## Calculated distance to the site's neighbours, density of states near the Fermi level and change in volume per atom of point defects in crystals that contain tellurium

For 11 point defects in crystals that contain tellurium, the distance to the site's neighbours, density of states near the Fermi level and change in volume per atom were calculated with PBE+D3(BJ) in VASP 6.6.1, and the results are collected in the table.

```
crystal      crystal structure                      defect  mean distance to neighbours (Å)  DOS within 0.4 eV of the Fermi level (states/eV per atom)  change in volume (%)
PdPtTe2                    R3m   S-doped, cell of 28 atoms                            2.371                                                        0.5                  −1.7
IrTe2                CdI2 type                    11.1% Nb                            2.791                                                        0.5                   1.9
TiWTe2S2                 P-6m2                      25% Cl                            2.458                                                        0.4                  −2.6
Pt4Te3Se3S2               P3m1                      25% Cl                            2.674                                                        0.4                   1.7
PtTe2                CdI2 type  As-doped, cell of 27 atoms                            2.577                                                        0.4                  −1.2
Pt3Te2Se4                 P3m1   S-doped, cell of 36 atoms                            2.457                                                        0.3                  −0.6
TiPtTe2Se2                  Pm  Br-doped, cell of 24 atoms                            2.798                                                        0.3                   0.4
Pt2TeS3                   P3m1  Cl-doped, cell of 24 atoms                            2.614                                                        0.3                   2.2
Sn4Te2Se5S                P3m1                    16.7% Bi                            3.004                                                        0.3                   1.4
ZrHfTe2S2                   Pm                    12.5% As                            2.616                                                        0.2                  −0.4
Sn4TeS7                   P3m1                    6.25% Al                            2.475                                                        0.2                  −2.2
```

Crystals with a larger change in volume per atom tend to have a larger distance to the site's neighbours as well. Cl-doped Pt2TeS3 and Br-doped TiPtTe2Se2 go against this tendency. The change in volume per atom of Cl-doped Pt2TeS3 is larger (2.2 % against 0.4 %), while its distance to the site's neighbours is smaller: 2.614 Å against 2.798 Å.